## Computed values for crystals that contain oxygen: elastic constant C11 and minimum direct gap

Below are the elastic constant C11 and minimum direct gap of 9 crystals that contain oxygen. All values come from calculations with PBEsol+U in the unnamed code.

<table>
<tr><th>crystal</th><th>C11 (GPa)</th><th>minimum direct gap (eV)</th></tr>
<tr><td>Sr2HfGeO6 (Fm-3m)</td><td>332.9</td><td>4.6</td></tr>
<tr><td>TiSiO4 (F-43m)</td><td>137.6</td><td>4.5</td></tr>
<tr><td>CuScO2 (R-3m)</td><td>218.6</td><td>3.1</td></tr>
<tr><td>SnSiO4 (F-43m)</td><td>124.9</td><td>3.0</td></tr>
<tr><td>ScAgO2 (R-3m)</td><td>211.9</td><td>2.7</td></tr>
<tr><td>SrCeO3 (P3m1)</td><td>197.7</td><td>2.4</td></tr>
<tr><td>KLaSn2O6 (P4/mmm)</td><td>294.4</td><td>2.0</td></tr>
<tr><td>ScAuO2 (R-3m)</td><td>210.9</td><td>1.8</td></tr>
<tr><td>Mg3Zn2CdO6 (P31m)</td><td>180.8</td><td>1.6</td></tr>
</table>

Sorting the crystals by minimum direct gap leaves the elastic constant C11 without any clear order, so the two appear unrelated in this set. The highest elastic constant C11 belongs to Sr2HfGeO6, at 332.9 GPa. The lowest elastic constant C11 belongs to SnSiO4, at 124.9 GPa.